For 9 crystals that contain sulfur I calculated effective electron mass, band gap and density with PBEsol. The runs were done in VASP, and the results are in the table.

```
crystal                 electron mass (mₑ)  band gap (eV)  density (g/cm³)
Zn2Cd2TeSeS2 (P-42_1m)                0.09          0.786             5.24
AlTlAg2S4 (I-4)                       0.10          0.443             5.26
AlInS3 (R-3c)                         0.13          1.248             4.15
MgCd2Se2S (P2_1)                      0.14          1.391             4.62
MgCd4S5 (I-4)                         0.15          1.438             4.32
NaGaSnS4 (I-4)                        0.36          2.422             3.17
Mg5TeSe2S2 (I4mm)                     0.37          1.257             3.84
CsTlP2S6 (Imm2)                       0.75          1.619             3.66
Sr3Sc2S6 (I4/mmm)                     0.95          1.053             3.31
```

The highest density in the table belongs to AlTlAg2S4 (5.26 g/cm³), the lowest to NaGaSnS4 (3.17 g/cm³). There is an inverse tendency between effective electron mass and density. Where the effective electron mass is larger, the density is mostly lower.

CsTlP2S6 and NaGaSnS4 do not fit the tendency. The effective electron mass of CsTlP2S6 is larger (0.75 mₑ against 0.36 mₑ), while its density is higher (3.66 g/cm³ against 3.17 g/cm³). The 3 crystals that contain cadmium have a mean density of 4.73 g/cm³, the rest a mean of 3.90 g/cm³.